### Table of band gaps for crystals that contain chlorine

For 10 crystals that contain chlorine, I ran PBEsol calculations in FLEUR and collected the band gaps in the table below. The crystal structures were relaxed with LDA beforehand, and these calculations use those geometries. The mean atomic mass is not a calculated result. It follows directly from the chemical formula.

```
crystal,structure,mean atomic mass (u),band gap (eV)
KTlTeCl6,F-43m,64.9,2.2
ZrClF,P6_3/mmc,48.6,0.0
PdCl2,rutile,59.1,0.0
Tl2TeCl6,Fm-3m,83.2,2.2
CrCl2,Pnn2,41.0,0.2
K2TeCl6,Fm-3m,46.5,2.2
AgCl,rock salt,71.7,0.7
CsCl,CsCl type,84.2,5.1
BaCl2,Pnma,69.4,4.8
Ba4I5Cl3,Pm,107.5,3.4
```

Compare Tl2TeCl6 and CsCl: almost equal in mean atomic mass (83.2 u vs. 84.2 u), yet the band gap differs clearly (2.2 eV vs. 5.1 eV). There is a tendency for the band gap to be larger where the mean atomic mass is higher.

An exception to this is PdCl2 compared with K2TeCl6. Its mean atomic mass is higher (59.1 u against 46.5 u), and still its band gap (0.0 eV) is smaller than that of K2TeCl6 (2.2 eV). The comparison of Tl2TeCl6 with BaCl2 likewise goes against the trend. The mean atomic mass of Tl2TeCl6 is higher (83.2 u vs. 69.4 u), yet the band gap of Tl2TeCl6 is smaller (2.2 eV vs. 4.8 eV).